Calculated longitudinal speed of sound and Debye temperature of crystals of space group P4/mmm

We calculate the longitudinal speed of sound and Debye temperature of 21 crystals of space group P4/mmm with PBEsol in VASP, and the following table reports the results.

<table>
<tr><th>crystal</th><th>longitudinal speed of sound (km/s)</th><th>elastic Debye temperature (K)</th></tr>
<tr><td>YTiN2</td><td>8.53</td><td>749</td></tr>
<tr><td>TaVC2</td><td>7.71</td><td>706</td></tr>
<tr><td>CaZnO2</td><td>7.09</td><td>588</td></tr>
<tr><td>Al2NiRu</td><td>6.89</td><td>558</td></tr>
<tr><td>ScAlP2</td><td>7.42</td><td>539</td></tr>
<tr><td>BaTaNO2</td><td>6.55</td><td>534</td></tr>
<tr><td>NiRu</td><td>6.45</td><td>502</td></tr>
<tr><td>Al2CoOs</td><td>6.18</td><td>495</td></tr>
<tr><td>Ti3AlRu2</td><td>6.36</td><td>459</td></tr>
<tr><td>Co2NiIr</td><td>5.57</td><td>458</td></tr>
<tr><td>NiRu2Si2Ge</td><td>6.26</td><td>448</td></tr>
<tr><td>AgRu3</td><td>5.80</td><td>427</td></tr>
<tr><td>CuPt2W</td><td>4.75</td><td>350</td></tr>
<tr><td>Ti2CuW</td><td>5.03</td><td>339</td></tr>
<tr><td>Sr2SeO</td><td>4.81</td><td>325</td></tr>
<tr><td>BaMgS2</td><td>5.12</td><td>324</td></tr>
<tr><td>SrPbO2</td><td>4.54</td><td>320</td></tr>
<tr><td>ZnPt</td><td>4.43</td><td>304</td></tr>
<tr><td>ZrAg</td><td>4.33</td><td>257</td></tr>
<tr><td>NaAgBr2</td><td>3.22</td><td>180</td></tr>
<tr><td>RbLiI2</td><td>2.53</td><td>133</td></tr>
</table>

Among these crystals, YTiN2 has the highest longitudinal speed of sound, 8.53 km/s, and RbLiI2 the lowest, 2.53 km/s. The Debye temperature and the longitudinal speed of sound largely move together: where the Debye temperature is higher, the longitudinal speed of sound is usually higher too. Compare CuPt2W with BaMgS2. The Debye temperature of CuPt2W is higher (350 K against 324 K), while its longitudinal speed of sound is lower (4.75 km/s against 5.12 km/s). Averaged over the 3 crystals that contain silver, the longitudinal speed of sound is 4.45 km/s. For the rest of the table it is 5.90 km/s.